For 19 crystals that contain germanium, the band gap, mean nearest-neighbour distance and density were calculated with PBEsol+D3 using SIESTA 5.4.2 and are given below. Unlike the other columns, the mean atomic mass comes directly from the formula, not from the calculations.

| crystal | mean atomic mass (u) | band gap (eV) | mean nearest-neighbour distance (Å) | density (g/cm³) |
|---|---|---|---|---|
| Ba2GeO4 (I4/mmm) | 59 | 2.20 | 2.15 | 6.65 |
| SiGeSn2O8 (P-1) | 39 | 1.16 | 1.86 | 6.21 |
| Zn2GePbAs4 (C2) | 89 | 0.00 | 2.46 | 6.13 |
| SiGe2SnO8 (P-1) | 35 | 1.40 | 1.85 | 5.95 |
| GeSnTe4 (I-4) | 117 | 0.00 | 2.67 | 5.94 |
| In2Ge2O7 (C2/m) | 44 | 1.75 | 1.84 | 5.62 |
| GeSnTe3S (P1) | 101 | 0.00 | 2.50 | 5.50 |
| SiGe3Sn2N8 (Pm) | 43 | 1.21 | 1.85 | 5.28 |
| SiGeO4 (Cmmm) | 27 | 2.68 | 1.81 | 5.25 |
| MgGa2GeN4 (Pmm2) | 37 | 0.89 | 1.89 | 5.20 |
| K2Ag2SiGeO6 (C2) | 41 | 1.18 | 1.95 | 4.82 |
| GeO2 (P3_121) | 35 | 3.00 | 1.77 | 4.47 |
| Rb2GeSnI6 (P4/mmm) | 112 | 0.00 | 3.19 | 4.40 |
| MgGeN2 (Pna2_1) | 31 | 2.71 | 1.92 | 4.37 |
| Si4GeSnN8 (Pm) | 30 | 2.68 | 1.77 | 4.21 |
| MgCdGe2P4 (I-4) | 51 | 1.39 | 2.38 | 3.84 |
| CsNaGeF6 (F-43m) | 38 | 5.57 | 2.03 | 3.77 |
| Ge2CO6 (C222) | 28 | 3.03 | 1.56 | 3.59 |
| Mg6SiGeSn (Imm2) | 41 | 0.17 | 2.76 | 3.01 |

A higher mean atomic mass mostly goes with a smaller band gap. Ba2GeO4 departs from this trend: its mean atomic mass of 59 u exceeds the 37 u of MgGa2GeN4, yet its band gap of 2.20 eV is larger than the 0.89 eV of MgGa2GeN4.

Band gaps calculated with PBEsol+D3 are usually smaller than measured values.